Below are the change in volume per atom and distance to the site's neighbours of 13 point defects in crystals that contain sodium. All values were calculated at the PET-OMat-S+D3(BJ) level with UPET 0.3.1.

| crystal | crystal structure | defect | change in volume (%) | mean distance to neighbours (Å) |
|---|---|---|---|---|
| RbNaH2O2 | Pm | Ag-doped, cell of 36 atoms | −4.2 | 2.20 |
| NaFeO2 | C2/m | Ni-doped, cell of 32 atoms | −0.7 | 2.11 |
| Na3Sb | P6_3/mmc | Sn-doped, cell of 24 atoms | 1.2 | 3.26 |
| NaBiCl2F2 | P4mm | Br-doped, cell of 24 atoms | 1.3 | 3.15 |
| NaNO3 | R32 | P-doped, cell of 45 atoms | 1.4 | 1.49 |
| NaLiNb2O6 | R3 | 16.7% F | 1.4 | 2.19 |
| NaYCo4O8 | F-43m | Mn-doped, cell of 28 atoms | 1.4 | 1.95 |
| NaAlO2 | R-3m | Pb-doped, +1.2% biaxial strain in the (0001) plane, cell of 28 atoms | 2.3 | 2.24 |
| Na2SO4 | Fddd | 16.7% V | 2.7 | 1.73 |
| K2NaCl3 | P-3m1 | 8.33% Se, +1.5% biaxial strain in the (0001) plane | 3.1 | 3.21 |
| K3NaS2O8 | P-3m1 | Cs-doped, cell of 42 atoms | 3.4 | 2.79 |
| KNa2AsO4 | I-42m | Sn-doped, cell of 32 atoms | 3.4 | 1.97 |
| Na3AlP2 | Ibam | 12.5% Te | 5.3 | 2.82 |

In this set of crystals, the distance to the site's neighbours and the change in volume per atom do not appear to be related in any clear way. Ag-doped RbNaH2O2 shows the smallest change in volume per atom (−4.2 %), and Na3AlP2 with 12.5% Te the largest (5.3 %). Of the crystals listed, 3 contain potassium. Their mean change in volume per atom is 3.3 %, while the others have a mean of 1.2 %. With distances to the site's neighbours of 2.20 Å and 2.19 Å, Ag-doped RbNaH2O2 and NaLiNb2O6 with 16.7% F hardly differ in this respect, whereas their changes in volume per atom of −4.2 % and 1.4 % do.